This page gives calculated band gap, volume per atom and density for 8 crystals of space group R3m that contain tellurium. The calculations were done in the unnamed code at the HSE06 level.

```
crystal,band gap (eV),volume per atom (Å³),density (g/cm³)
Zn5Te2Se3,1.472,25.46,5.342
ZnBeTe2,2.559,25.62,5.341
Cd5Te2Se3,0.985,31.45,5.566
Hg5Te2Se3,0.000,31.79,7.810
GaCdSbTe,0.574,31.92,5.611
AlCdBiTe,0.560,33.51,5.897
MgCd4Te4Se,1.393,33.70,5.239
MgCd4Te5,1.718,35.02,5.272
```

Of all crystals in the table, Hg5Te2Se3 has the highest density (7.810 g/cm³) and MgCd4Te4Se the lowest density (5.239 g/cm³). There is a rough trend that the band gap is smaller where the density is higher. ZnBeTe2 and MgCd4Te4Se do not follow this. The density of ZnBeTe2 is higher (5.341 g/cm³ versus 5.239 g/cm³), but its band gap of 2.559 eV is larger than the 1.393 eV of MgCd4Te4Se.